# Table of lattice parameter a, basal-plane product of resistivity and mean free path and Poisson's ratio for crystals of space group I4/mmm that contain carbon

For each of 8 crystals of space group I4/mmm that contain carbon, the table gives the lattice parameter a, basal-plane product of resistivity and mean free path and Poisson's ratio as calculated with PBEsol in VASP.

\begin{tabular}{lrrr}
\hline
crystal & a (Å) & basal-plane product of resistivity and mean free path (×10⁻¹⁶ Ω m²) & Poisson's ratio \\
\hline
Ti2VC3 & 2.997 & 11.9 & 0.211 \\
Ti2MoCN2 & 3.006 & 5.5 & 0.253 \\
ZrV2C3 & 3.083 & 8.9 & 0.223 \\
HfTi2CN2 & 3.101 & 8.6 & 0.212 \\
Ta2NbC3 & 3.142 & 6.9 & 0.215 \\
HfNb2CN2 & 3.152 & 6.0 & 0.270 \\
ZrTa2C3 & 3.193 & 9.3 & 0.218 \\
Hf2TiC3 & 3.200 & 29.4 & 0.205 \\
\hline
\end{tabular}

Of the crystals listed, Hf2TiC3 has the largest basal-plane product of resistivity and mean free path (29.4 ×10⁻¹⁶ Ω m²) and Ti2MoCN2 the smallest (5.5 ×10⁻¹⁶ Ω m²). Crystals with a higher Poisson's ratio tend to have a smaller basal-plane product of resistivity and mean free path.

An exception is ZrV2C3: its Poisson's ratio is higher than that of Ta2NbC3 (0.223 against 0.215), yet its basal-plane product of resistivity and mean free path is larger (8.9 ×10⁻¹⁶ Ω m² against 6.9 ×10⁻¹⁶ Ω m²). Mean basal-plane product of resistivity and mean free path: 6.7 ×10⁻¹⁶ Ω m² for the 3 crystals that contain nitrogen, 13.3 ×10⁻¹⁶ Ω m² for the rest.